**Data set of single layers: band gap and mean nearest-neighbour distance**

The table below gives band gap and mean nearest-neighbour distance for 18 single layers, calculated with PBEsol using SIESTA 5.4.2.

\begin{tabular}{lrr}
\hline
crystal & band gap (eV) & mean nearest-neighbour distance (Å) \\
\hline
AlClO & 5.97 & 2.020 \\
MgBr2 & 5.11 & 2.688 \\
ZrMo2O8 & 3.08 & 1.792 \\
MgGe3O4 & 2.13 & 2.025 \\
CaSnI2F2 & 2.11 & 2.694 \\
GeO & 2.08 & 2.100 \\
Ge4TeSe3 & 0.92 & 2.589 \\
Sb2TeSe2 & 0.75 & 2.919 \\
NiBr2 & 0.65 & 2.516 \\
CuF2 & 0.58 & 1.918 \\
FeCl3 & 0.29 & 2.377 \\
NiO & 0.00 & 1.888 \\
TaSn2Se5S & 0.00 & 2.578 \\
PdBr2 & 0.00 & 2.618 \\
MnCoBr4 & 0.00 & 2.582 \\
Nb2PdSeS5 & 0.00 & 2.418 \\
GaSnSbTe4 & 0.00 & 2.974 \\
CoBr2 & 0.00 & 2.533 \\
\hline
\end{tabular}

The band gap and the mean nearest-neighbour distance do not follow each other in any clear way here.